Listed here are the ionisation energy, electron affinity and band gap of 11 films with (100) faces. All values were obtained from r2SCAN calculations run in VASP 6.6.1. All structures were relaxed with PBEsol before these calculations were carried out.

| crystal | crystal structure | film | ionisation energy (eV) | electron affinity (eV) | band gap (eV) |
|---|---|---|---|---|---|
| ZrTiO4(100) | I-4m2 | 7.8 Å | 7.072 | 3.65 | 3.427 |
| ZrO2(100) | P4_2/nmc | 10.8 Å | 6.039 | 2.05 | 3.990 |
| Cd5TeSe2S2(100) | Imm2 | 4.3 Å | 5.970 | 3.56 | 2.413 |
| SnPb2TeSe2(100) | Imm2 | 8.7 Å | 4.553 | 3.78 | 0.776 |
| Sr2Zn2SbAsF2(100) | – | 8 Å, Sb at the surface | 3.348 | 2.61 | 0.737 |
| SnSiO4(100) | Pmn2_1 | 8.9 Å | 6.679 | 5.71 | 0.967 |
| HfTiO4(100) | C2/m | 10.0 Å | 6.257 | 3.90 | 2.361 |
| HfSiO4(100) | P4/nbm | 7.5 Å | 7.861 | 3.33 | 4.535 |
| Pb2SeS(100) | P4/nmm | 6.4 Å | 4.538 | 3.86 | 0.679 |
| ZnCd4Se2S3(100) | Imm2 | 8.2 Å | 6.171 | 4.04 | 2.135 |
| IrSbTe(100) | Pca2_1 | 6.4 Å | 4.993 | 4.44 | 0.553 |

Where a crystal has a higher ionisation energy than another, its band gap is in most cases larger as well. A counterexample is given by SnSiO4(100) and ZrO2(100). Although SnSiO4(100) has the higher ionisation energy (6.679 eV against 6.039 eV), a smaller band gap is obtained for it (0.967 eV against 3.990 eV). The highest ionisation energy in the table is found for HfSiO4(100) (7.861 eV), and the lowest ionisation energy for Sr2Zn2SbAsF2(100) (3.348 eV).